### Crystals of space group R3m that contain arsenic: band gaps

The band gaps of 12 crystals of space group R3m that contain arsenic were calculated with r2SCAN, using the unnamed plane-wave code, and are collected in the table. The geometries used here come from relaxations with PBE. The mean atomic mass is not a calculated result. It follows from the formula.

| crystal | mean atomic mass (u) | band gap (eV) |
|---|---|---|
| In2Tl2CdAs4Se | 112.95 | 0.00 |
| GaIn3As4 | 89.23 | 0.00 |
| In2AsP | 83.88 | 0.28 |
| Ga5Sb2As3 | 81.69 | 0.00 |
| CdRuAsP | 79.84 | 0.00 |
| Ga4InAs5 | 76.83 | 0.16 |
| Al2SbAs | 62.66 | 0.82 |
| AlInAsP | 61.92 | 1.53 |
| Ga2AsN | 57.09 | 0.00 |
| AlBAs2 | 46.91 | 0.74 |
| Li4CuAgAs2 | 43.63 | 0.31 |
| Al5As2P3 | 37.77 | 1.64 |

Al2SbAs and AlInAsP have nearly the same mean atomic mass (62.66 u and 61.92 u) but clearly different band gaps (0.82 eV and 1.53 eV). Where the mean atomic mass is higher, the band gap is mostly smaller.

Compare In2AsP with Ga2AsN: the mean atomic mass is 83.88 u and 57.09 u respectively, so In2AsP has the higher mean atomic mass, yet its band gap is larger (0.28 eV against 0.00 eV). Crystals that contain aluminium (4 of them) have an average band gap of 1.18 eV, and the others one of 0.09 eV.